**Table of maximum atomic spin moment and gap between filled and empty levels: point defects in crystals that contain oxygen**

Below are calculated values of the maximum atomic spin moment and gap between filled and empty levels for 14 point defects in crystals that contain oxygen. The method throughout was PBE0, run in the unnamed code. The crystal structures had been relaxed beforehand with PBEsol.

```
crystal    crystal structure                                      defect  max. spin moment of an atom (μB)  gap between filled and empty levels (eV)
MgZn7O8                 P3m1                   P-doped, cell of 48 atoms                               0.3                                     0.000
ScAl2InO6                 R3                  Zn-doped, cell of 40 atoms                               0.1                                     0.000
Sc2GaInO6                 R3                  Zn-doped, cell of 40 atoms                               0.1                                     0.000
Mg3Zn2O5                R-3m  Mg vacancy (site 1 of 2), cell of 39 atoms                               0.2                                     0.000
ScZnAlO4                 R3m                Al vacancy, cell of 27 atoms                               0.5                                     0.823
CeSO                    P3m1   O vacancy (site 2 of 3), cell of 35 atoms                               0.8                                     0.844
PbO2                    Pbcn                Pb vacancy, cell of 23 atoms                               0.9                                     1.268
Sc2TiSiO7                 Cm           Cu interstitial, cell of 34 atoms                               0.6                                     1.275
V2Mn2O7                 C2/m                   P-doped, cell of 33 atoms                               4.0                                     1.328
Al2O3                   C2/m  Al vacancy (6-fold site), cell of 29 atoms                               0.6                                     1.412
LaAlO3                  R-3c                  Pb-doped, cell of 40 atoms                               0.2                                     1.517
Y2TaNbO8                  C2  middle pair of N dopants, cell of 24 atoms                               1.3                                     2.620
Li4Co3OF8                 Cm   F vacancy (site 6 of 8), cell of 47 atoms                               2.7                                     3.037
Si2GeSnO8                 C2                  Fe-doped, cell of 48 atoms                               3.1                                     3.086
```

- Where the gap between filled and empty levels is larger, the maximum atomic spin moment is mostly larger as well, though not in every case.
- It does not hold for Pb-doped LaAlO3 against the O vacancy in CeSO: gap between filled and empty levels 1.517 eV against 0.844 eV, but maximum atomic spin moment 0.2 μB against 0.8 μB, so the maximum atomic spin moment of Pb-doped LaAlO3 is smaller.
- Y2TaNbO8 (middle pair of N dopants) and P-doped V2Mn2O7 are a further exception: Y2TaNbO8 (middle pair of N dopants) has the larger gap between filled and empty levels (2.620 eV against 1.328 eV), yet its maximum atomic spin moment is smaller, at 1.3 μB against 4.0 μB.